## A survey of point defects in crystals that contain magnesium: computed maximum atomic spin moment and maximum gap near the Fermi level

Calculations with GPAW at the PBE level supply the maximum atomic spin moment and maximum gap near the Fermi level of the 15 point defects in crystals that contain magnesium assembled in the table. Before these calculations, all structures were relaxed using PBEsol.

```json
[
  {"crystal": "MgCdTe2", "crystal structure": "R3m", "defect": "14.3% V, +0.75% biaxial strain in the (0001) plane", "max. spin moment of an atom (μB)": 2.38, "max. gap near the Fermi level (eV)": 0.74},
  {"crystal": "BaSrMgTeO6", "crystal structure": "F-43m", "defect": "16.7% N", "max. spin moment of an atom (μB)": 0.28, "max. gap near the Fermi level (eV)": 0.95},
  {"crystal": "MgZn2O3", "crystal structure": "Cmc2_1", "defect": "16.7% N", "max. spin moment of an atom (μB)": 0.21, "max. gap near the Fermi level (eV)": 1.33},
  {"crystal": "KMgH3", "crystal structure": "cubic perovskite", "defect": "H vacancy, cell of 39 atoms", "max. spin moment of an atom (μB)": 0.03, "max. gap near the Fermi level (eV)": 1.66},
  {"crystal": "MgZnO2", "crystal structure": "P-4m2", "defect": "Mg vacancy, cell of 31 atoms", "max. spin moment of an atom (μB)": 0.19, "max. gap near the Fermi level (eV)": 1.92},
  {"crystal": "CaMgS2", "crystal structure": "R-3m", "defect": "In-doped, cell of 28 atoms", "max. spin moment of an atom (μB)": 0.24, "max. gap near the Fermi level (eV)": 1.93},
  {"crystal": "Mg2SiSnN4", "crystal structure": "I-4", "defect": "Mg-on-Si antisite, cell of 40 atoms", "max. spin moment of an atom (μB)": 0.11, "max. gap near the Fermi level (eV)": 2.00},
  {"crystal": "Li6MgCl8", "crystal structure": "Fm-3m", "defect": "Co-doped, cell of 30 atoms", "max. spin moment of an atom (μB)": 1.77, "max. gap near the Fermi level (eV)": 2.74},
  {"crystal": "MgSiN2", "crystal structure": "Pna2_1", "defect": "C-doped, cell of 32 atoms", "max. spin moment of an atom (μB)": 0.19, "max. gap near the Fermi level (eV)": 3.08},
  {"crystal": "Mg2OsH6", "crystal structure": "Fm-3m", "defect": "Na-doped, cell of 36 atoms", "max. spin moment of an atom (μB)": 0.20, "max. gap near the Fermi level (eV)": 3.18},
  {"crystal": "Mg2SiGeN4", "crystal structure": "P2_1", "defect": "Ga-doped, cell of 32 atoms", "max. spin moment of an atom (μB)": 0.07, "max. gap near the Fermi level (eV)": 3.24},
  {"crystal": "MgSc2O4", "crystal structure": "spinel", "defect": "Mg vacancy, cell of 27 atoms", "max. spin moment of an atom (μB)": 0.23, "max. gap near the Fermi level (eV)": 3.59},
  {"crystal": "MgF2", "crystal structure": "Pa-3", "defect": "25% Cu", "max. spin moment of an atom (μB)": 0.75, "max. gap near the Fermi level (eV)": 3.83},
  {"crystal": "Mg3ZnF8", "crystal structure": "C2/m", "defect": "16.7% Na", "max. spin moment of an atom (μB)": 0.21, "max. gap near the Fermi level (eV)": 6.06},
  {"crystal": "KMgF3", "crystal structure": "cubic perovskite", "defect": "Mg vacancy, cell of 39 atoms", "max. spin moment of an atom (μB)": 0.16, "max. gap near the Fermi level (eV)": 7.38}
]
```

Knowing the maximum gap near the Fermi level of a crystal in this set says little about its maximum atomic spin moment, since the two vary without any evident pattern. The maximum atomic spin moment spans the range from 0.03 μB for the H vacancy in KMgH3 to 2.38 μB for MgCdTe2 with 14.3% V.